Crystals that contain sulfur compared by effective hole mass and minimum direct gap

Calculations with SCAN in VASP 6.6.1 gave the effective hole mass and minimum direct gap of the 13 crystals that contain sulfur in this table. Structures: relaxed with r2SCAN+D3(BJ) before the calculations reported here. The mean atomic mass needs no calculation of the crystal. The formula gives it.

| crystal | structure | hole mass (mₑ) | mean atomic mass (u) | minimum direct gap (eV) |
|---|---|---|---|---|
| ZrHfTi2S8 | P2/m | 0.66 | 52 | 0.559 |
| GeS2 | Ibam | 1.85 | 46 | 2.321 |
| Sn3Se4S2 | P3m1 | 0.63 | 82 | 1.245 |
| Ga2In2Se3S | P3m1 | 0.34 | 80 | 0.966 |
| WS2 | R3m | 0.66 | 83 | 1.937 |
| W2Se3S | C2/m | 0.84 | 106 | 1.509 |
| W2MoS6 | Cm | 0.80 | 73 | 1.153 |
| HfPt2S6 | P-31m | 0.70 | 85 | 1.500 |
| WMoSe2S2 | Cm | 0.79 | 84 | 1.610 |
| H3C3S | P2_1/c | 0.87 | 10 | 1.686 |
| WMo3S8 | Pmm2 | 0.72 | 61 | 1.670 |
| MoSeS | P6_3mc | 0.81 | 69 | 1.613 |
| GeSnSe3S | Pm | 0.55 | 77 | 0.515 |

Where the effective hole mass is larger, the minimum direct gap tends to be larger as well. Compare W2Se3S and WS2: W2Se3S has the larger effective hole mass (0.84 mₑ, 0.66 mₑ), but the smaller minimum direct gap (1.509 eV, 1.937 eV). At 2.321 eV, the minimum direct gap of GeS2 is the largest. At 0.515 eV, that of GeSnSe3S is the smallest.